Computed change in volume per atom and distance to the site's neighbours of selected point defects in crystals that contain titanium

Calculated values of change in volume per atom and distance to the site's neighbours are given below for 14 point defects in crystals that contain titanium. All were obtained with SevenNet-l3i5 in SevenNet.

<table>
<tr><th>crystal</th><th>crystal structure</th><th>defect</th><th>change in volume (%)</th><th>mean distance to neighbours (Å)</th></tr>
<tr><td>Zr5TiN6</td><td>P-6m2</td><td>20% Nb</td><td>-2.26</td><td>2.223</td></tr>
<tr><td>TiZnO3</td><td>R3c</td><td>12.5% Al</td><td>-1.06</td><td>1.945</td></tr>
<tr><td>Ti3Al</td><td>P6_3/mmc</td><td>Ge-doped, cell of 24 atoms</td><td>-0.73</td><td>2.838</td></tr>
<tr><td>Ti3Pb</td><td>P6_3/mmc</td><td>25% Mg, +1.2% biaxial strain in the (0001) plane</td><td>-0.42</td><td>2.978</td></tr>
<tr><td>TiO2</td><td>P4_2/mnm</td><td>V-doped, cell of 24 atoms</td><td>-0.15</td><td>1.974</td></tr>
<tr><td>TiIrO4</td><td>Cmmm</td><td>3.12% N</td><td>0.43</td><td>2.005</td></tr>
<tr><td>Ti3Au</td><td>Pm-3n</td><td>Hf-doped, cell of 32 atoms</td><td>1.15</td><td>3.016</td></tr>
<tr><td>Ti3IrSi4</td><td>Pm</td><td>12.5% Ga</td><td>1.16</td><td>2.657</td></tr>
<tr><td>TiTaAl4</td><td>Amm2</td><td>16.7% Zr</td><td>1.31</td><td>2.893</td></tr>
<tr><td>TiCr2</td><td>cubic Laves</td><td>Hf-doped, cell of 24 atoms</td><td>1.50</td><td>2.921</td></tr>
<tr><td>TiAl3</td><td>C2/m</td><td>Sc-doped, cell of 24 atoms</td><td>2.09</td><td>2.932</td></tr>
<tr><td>ZrTiCN</td><td>P4/mmm</td><td>Pb-doped, cell of 32 atoms</td><td>3.10</td><td>2.482</td></tr>
<tr><td>Zr2Ti3N5</td><td>R-3m</td><td>6.67% P</td><td>3.28</td><td>2.401</td></tr>
<tr><td>TiN</td><td>rock salt</td><td>Ba-doped, cell of 54 atoms</td><td>3.50</td><td>2.395</td></tr>
</table>

At the ends of the range of the change in volume per atom stand Ba-doped TiN (3.50 %) and Zr5TiN6 with 20% Nb (-2.26 %). No clear relation between the distance to the site's neighbours and the change in volume per atom is found in this table. The 3 crystals that contain oxygen have a mean change in volume per atom of -0.26 %, the others one of 1.24 %.